# Films that contain selenium: calculated ionisation energy and minimum direct gap

The table below lists the ionisation energy and minimum direct gap of 7 films that contain selenium, calculated with BLYP in SIESTA 5.4.2. All structures were first relaxed with PBE and then used unchanged in the calculations.

| crystal | crystal structure | film | ionisation energy (eV) | minimum direct gap (eV) |
|---|---|---|---|---|
| MgZn4Se4S(11-20) | R3m | 6.1 Å | 5.48 | 2.38 |
| Cd2HgSeS2(11-20) | P3m1 | 8.5 Å | 5.40 | 1.38 |
| ScSnSe2I(100) | I-4m2 | 4.5 Å | 5.38 | 1.64 |
| CdPbSeS(11-20) | R3m | 10.6 Å | 4.94 | 1.91 |
| Pb6SeS5(110) | P2/m | 11.1 Å | 4.50 | 0.90 |
| Sc2GeTe3Se(100) | Imm2 | 8.7 Å | 4.33 | 0.59 |
| Pb4TeSeS2(11-20) | R3m | 11.0 Å | 4.28 | 0.96 |

MgZn4Se4S(11-20) tops the table for minimum direct gap with 2.38 eV, while Sc2GeTe3Se(100) comes last with 0.59 eV. Sorting the table by minimum direct gap shows the ionisation energy generally increasing as well, with some exceptions. Compare CdPbSeS(11-20) with Cd2HgSeS2(11-20): the former has the larger minimum direct gap, at 1.91 eV against 1.38 eV, but its ionisation energy of 4.94 eV is lower than the 5.40 eV of Cd2HgSeS2(11-20).